**A survey of Young's modulus, mean nearest-neighbour distance and minimum optical phonon frequency in crystals of space group R-3m**

The table below lists the calculated Young's modulus, mean nearest-neighbour distance and minimum optical phonon frequency of 12 crystals of space group R-3m, obtained with rev-vdW-DF2 in CP2K 2026.2.

\begin{tabular}{lrrr}
\hline
crystal & Young's modulus (GPa) & mean nearest-neighbour distance (Å) & min. optical phonon at Γ (cm⁻¹) \\
\hline
CsSr4 & 13 & 4.2755 & 18 \\
Bi2TeS2 & 56 & 2.8993 & 46 \\
Hf3TiTe8 & 37 & 2.8535 & 27 \\
Sc2Te2Se & 51 & 2.8338 & 50 \\
CaHfAs2 & 124 & 2.7912 & 107 \\
Ge2SeS & 108 & 2.7755 & -108 \\
Ga2Te2Se & 33 & 2.7731 & -87 \\
Zr2Si & 94 & 2.6251 & 177 \\
Ti2Si & 92 & 2.4716 & 239 \\
ScInN2 & 266 & 2.2803 & 127 \\
YAlN2 & 228 & 2.2184 & 159 \\
ScGaN2 & 252 & 2.1840 & 132 \\
\hline
\end{tabular}

Of all entries, ScInN2 shows the highest Young's modulus, 266 GPa, and CsSr4 the lowest, 13 GPa. There is a general trend for the mean nearest-neighbour distance to be smaller where the Young's modulus is higher. Still, there are departures from the trend, such as Bi2TeS2 and Ga2Te2Se. Here Bi2TeS2 has the higher Young's modulus, at 56 GPa against 33 GPa, while its mean nearest-neighbour distance is larger, at 2.8993 Å against 2.7731 Å. On average, the Young's modulus comes to 249 GPa for the 3 crystals that contain nitrogen and to 68 GPa for the others.

Negative values in the phonon frequencies should be read as imaginary frequencies. Where they appear, the structure is not stable in this form.